### Values of change in volume per atom and density of states near the Fermi level obtained for point defects in crystals that contain molybdenum

The table below lists the change in volume per atom and density of states near the Fermi level of 17 point defects in crystals that contain molybdenum, as calculated with PBE in Quantum ESPRESSO.

| crystal | crystal structure | defect | change in volume (%) | DOS within 0.4 eV of the Fermi level (states/eV per atom) |
|---|---|---|---|---|
| Mo3Si | Pm-3n | As-doped, cell of 32 atoms | 0.40 | 0.51 |
| MoP | WC type | 25% S | 0.11 | 0.41 |
| MoO2 | P4_2/mnm | Ta-doped, cell of 24 atoms | 0.99 | 0.39 |
| TaMoN | P4/nmm | C-doped, cell of 24 atoms | 0.36 | 0.29 |
| CrMoB4 | R-3m | 4.17% P | 2.74 | 0.37 |
| MoSiC2 | P-4m2 | 25% B | 3.67 | 0.59 |
| GaMo6As | Pm-3 | Sn-doped, cell of 32 atoms | 1.29 | 0.53 |
| Zr4MoC5 | R-3m | 20% Se | 12.36 | 0.46 |
| Al5CuWMo | P4/mmm | Pt-doped, cell of 32 atoms | 1.08 | 0.29 |
| Mo | bcc | 6.25% Re | −0.42 | 0.70 |
| NbMoN2 | P6_3/mmc | O-doped, cell of 32 atoms | 0.29 | 0.36 |
| WMoB4 | P-6m2 | 16.7% V | −0.81 | 0.29 |
| Ta2W2Mo | I4mm | 10% Nb, +3% biaxial strain in the (001) plane | 0.03 | 0.59 |
| MoSi2C3 | P3m1 | B-doped, cell of 48 atoms | 0.47 | 0.33 |
| LiMoN2 | Cm | 25% Ru, +2% biaxial strain in the (10-10) plane | −1.43 | 0.22 |
| Mo5Ge3 | I4/mcm | 16.7% In | 3.31 | 0.63 |
| Zr3MoN4 | P-6m2 | Hf-doped, cell of 32 atoms | −0.18 | 0.53 |

Within this table, the change in volume per atom showed no consistent dependence on the density of states near the Fermi level. No crystal in the table exceeded Mo with 6.25% Re in density of states near the Fermi level (0.70 states/eV per atom), and none fell below LiMoN2 with 25% Ru (0.22 states/eV per atom).